Crystals that contain molybdenum: formation energy and density

Each row of the table belongs to one of 11 crystals that contain molybdenum and gives formation energy and density, calculated with PBE+D3(BJ) in the unnamed plane-wave code.

| crystal | structure | formation energy (eV/atom) | density (g/cm³) |
|---|---|---|---|
| NbMo3S8 | Pmm2 | −1.05 | 5.0 |
| TaWMo2S8 | Imm2 | −1.04 | 6.4 |
| NbWMo2S8 | Imm2 | −1.04 | 5.7 |
| VWMo2S8 | Imm2 | −1.00 | 5.5 |
| TaMo3Se2S6 | Pm | −0.96 | 6.2 |
| Ti3WMo2Se12 | P-62m | −0.81 | 6.6 |
| ReMoS4 | Pm | −0.72 | 6.7 |
| Mo2TeSeS2 | R3m | −0.71 | 6.6 |
| Mo2TeSe2S | P3m1 | −0.63 | 7.0 |
| WMoSe4 | C2/m | −0.62 | 8.3 |
| ZrW2MoTe8 | Pm | −0.25 | 8.7 |

With 8.7 g/cm³, ZrW2MoTe8 has the highest density in the table, while NbMo3S8 has the lowest, 5.0 g/cm³. As a rule, a higher formation energy goes with a higher density in this table. Compare VWMo2S8 with TaWMo2S8: VWMo2S8 has the higher formation energy, −1.00 eV/atom against −1.04 eV/atom, and still its density (5.5 g/cm³) is lower than that of TaWMo2S8 (6.4 g/cm³).